The entries in the table are the minimum direct gap and electron affinity of 17 films that contain boron, computed with PBE in GPAW.

```json
[
  {"crystal": "InBP2(11-20)", "crystal structure": "R3m", "film": "3.7 Å", "minimum direct gap (eV)": 1.194, "electron affinity (eV)": 4.194},
  {"crystal": "LiBC5(010)", "crystal structure": "Amm2", "film": "7.6 Å", "minimum direct gap (eV)": 1.593, "electron affinity (eV)": 4.667},
  {"crystal": "AlB2N3(100)", "crystal structure": "Imm2", "film": "8.2 Å", "minimum direct gap (eV)": 2.652, "electron affinity (eV)": 3.216},
  {"crystal": "B6P(10-11)", "crystal structure": "R-3m", "film": "9.5 Å", "minimum direct gap (eV)": 0.304, "electron affinity (eV)": 5.534},
  {"crystal": "AlBPN(11-20)", "crystal structure": "P3m1", "film": "9.5 Å", "minimum direct gap (eV)": 1.622, "electron affinity (eV)": 3.432},
  {"crystal": "CsNa2BO3(100)", "crystal structure": "–", "film": "9 Å, O at the surface", "minimum direct gap (eV)": 1.762, "electron affinity (eV)": 2.294},
  {"crystal": "BAs(110)", "crystal structure": "zinc blende", "film": "15.3 Å", "minimum direct gap (eV)": 1.432, "electron affinity (eV)": 4.779},
  {"crystal": "Al2BAs3(11-20)", "crystal structure": "P3m1", "film": "3.8 Å", "minimum direct gap (eV)": 1.595, "electron affinity (eV)": 3.888},
  {"crystal": "B2SbAs(11-20)", "crystal structure": "P3m1", "film": "7.1 Å", "minimum direct gap (eV)": 1.098, "electron affinity (eV)": 4.212},
  {"crystal": "B2AsN(010)", "crystal structure": "Cm", "film": "7.0 Å", "minimum direct gap (eV)": 0.499, "electron affinity (eV)": 4.175},
  {"crystal": "Al2B3As5(100)", "crystal structure": "C2", "film": "16.5 Å", "minimum direct gap (eV)": 0.946, "electron affinity (eV)": 3.681},
  {"crystal": "Sr2MgB2O6(100)", "crystal structure": "C2/m", "film": "12.0 Å", "minimum direct gap (eV)": 3.265, "electron affinity (eV)": 1.132},
  {"crystal": "Al2In2BP5(010)", "crystal structure": "Cm", "film": "7.7 Å", "minimum direct gap (eV)": 1.310, "electron affinity (eV)": 4.189},
  {"crystal": "Al5B5As8P2(11-20)", "crystal structure": "–", "film": "9 Å, P at the surface", "minimum direct gap (eV)": 0.800, "electron affinity (eV)": 4.584},
  {"crystal": "Al3B2P5(100)", "crystal structure": "Imm2", "film": "7.2 Å", "minimum direct gap (eV)": 1.070, "electron affinity (eV)": 4.545},
  {"crystal": "Al3BP4(010)", "crystal structure": "Cm", "film": "3.7 Å", "minimum direct gap (eV)": 1.923, "electron affinity (eV)": 3.983},
  {"crystal": "InBSbP(11-20)", "crystal structure": "P3m1", "film": "5.9 Å", "minimum direct gap (eV)": 0.626, "electron affinity (eV)": 4.590}
]
```

- The largest electron affinity in the table belongs to B6P(10-11) (5.534 eV), the smallest to Sr2MgB2O6(100) (1.132 eV).
- Crystals with a larger minimum direct gap tend to have a smaller electron affinity, although the trend is not without exceptions.
- BAs(110) and B2AsN(010) show that the rule can fail. The minimum direct gap is larger for BAs(110) (1.432 eV) than for B2AsN(010) (0.499 eV), whereas the electron affinity is larger for BAs(110) (4.779 eV) than for B2AsN(010) (4.175 eV).